Electron affinity, minimum direct gap and ionisation energy of films that contain aluminium from calculation

Here I collect 12 films that contain aluminium and give their electron affinity, minimum direct gap and ionisation energy, each calculated with LDA using SIESTA 5.4.2. For the structures themselves I relied on a prior relaxation with PBEsol.

| crystal | crystal structure | film | electron affinity (eV) | minimum direct gap (eV) | ionisation energy (eV) |
|---|---|---|---|---|---|
| AlGa4P5(11-20) | R3m | 5.8 Å | 5.17 | 0.459 | 5.5 |
| AlGaIn2Sb4(11-20) | P3m1 | 6.7 Å | 4.46 | 0.571 | 5.0 |
| Al2SbAs(11-20) | R3m | 10.5 Å | 4.56 | 0.933 | 5.0 |
| InAlN2(11-20) | R3m | 9.9 Å | 4.43 | 1.145 | 5.4 |
| AlGa4As4P(010) | Cm | 7.9 Å | 4.23 | 1.294 | 5.3 |
| AlGaInN3(010) | Cm | 9.8 Å | 4.20 | 1.347 | 5.5 |
| Al2GaAs2P(11-20) | P3m1 | 7.9 Å | 4.35 | 1.373 | 5.4 |
| Al2Ga2GeO8(001) | C2/m | 22.9 Å | 5.65 | 1.375 | 7.0 |
| AlIn2Sb3(11-20) | P3m1 | 4.5 Å | 3.76 | 1.385 | 5.0 |
| AlBN2(010) | Cm | 8.1 Å | 2.91 | 2.167 | 5.0 |
| AlB3N4(11-20) | P3m1 | 6.7 Å | 3.41 | 2.263 | 5.7 |
| TaAlO4(100) | C2/m | 17.4 Å | 4.19 | 3.753 | 7.8 |

As a tendency, the electron affinity falls as the minimum direct gap rises in this table. The tendency does not hold for Al2Ga2GeO8(001) and InAlN2(11-20). The minimum direct gap of Al2Ga2GeO8(001) is 1.375 eV and that of InAlN2(11-20) is 1.145 eV, but the electron affinity of Al2Ga2GeO8(001), 5.65 eV, is larger than the 4.43 eV of InAlN2(11-20). The same kind of exception occurs with TaAlO4(100) and AlBN2(010). Although TaAlO4(100) has a larger minimum direct gap (3.753 eV, versus 2.167 eV for AlBN2(010)), its electron affinity is larger, namely 4.19 eV versus 2.91 eV. Al2Ga2GeO8(001) and AlIn2Sb3(11-20) have nearly the same minimum direct gap, 1.375 eV and 1.385 eV, but clearly different electron affinities: 5.65 eV and 3.76 eV. If I take the 6 crystals that contain gallium, their minimum direct gaps average 1.070 eV. For the rest of the table the average is 1.941 eV.